### Crystals that contain indium: band gap and effective hole mass

We calculated band gap and effective hole mass for 17 crystals that contain indium with TASK, using GPAW 26.7.0, and put the results in the table below. Before any of this, the crystal structures were relaxed using r2SCAN.

| crystal | structure | band gap (eV) | hole mass (mₑ) |
|---|---|---|---|
| InN | wurtzite | 0.5 | 0.221 |
| In2CdSnAs4 | I-42m | 0.5 | 0.083 |
| In4SbP3 | P-43m | 0.9 | 0.158 |
| In2CdSnAs2P2 | Fmm2 | 1.0 | 0.185 |
| In2BN3 | P6_3mc | 1.1 | 0.320 |
| Al2GaInSb4 | P-4m2 | 1.2 | 0.166 |
| YSc2InN4 | P4mm | 1.3 | 0.429 |
| InCu2BTe4 | I-4 | 1.3 | 0.241 |
| YGaIn2N4 | Pm | 1.5 | 1.922 |
| In2CdSnP4 | I-42m | 1.5 | 0.241 |
| AlIn2As2P | Imm2 | 1.8 | 0.235 |
| InP | wurtzite | 1.8 | 0.277 |
| ScInN2 | P-4m2 | 2.2 | 1.202 |
| InAsS4 | I-4 | 2.7 | 1.034 |
| InCl | rock salt | 2.8 | 0.407 |
| Mg2InAgS4 | I-42m | 3.2 | 0.794 |
| LiMg2InS4 | I-42m | 4.4 | 0.814 |

Of all the crystals listed, YGaIn2N4 comes out with the largest effective hole mass, 1.922 mₑ, while In2CdSnAs4 has the smallest, 0.083 mₑ. In most cases, a crystal with a larger band gap also has a larger effective hole mass. One exception is InCl against YGaIn2N4: InCl has the larger band gap (2.8 eV versus 1.5 eV), but its effective hole mass is smaller, 0.407 mₑ versus 1.922 mₑ. Averaged over the 3 crystals that contain sulfur, effective hole mass comes to 0.881 mₑ. For all the others it's 0.435 mₑ.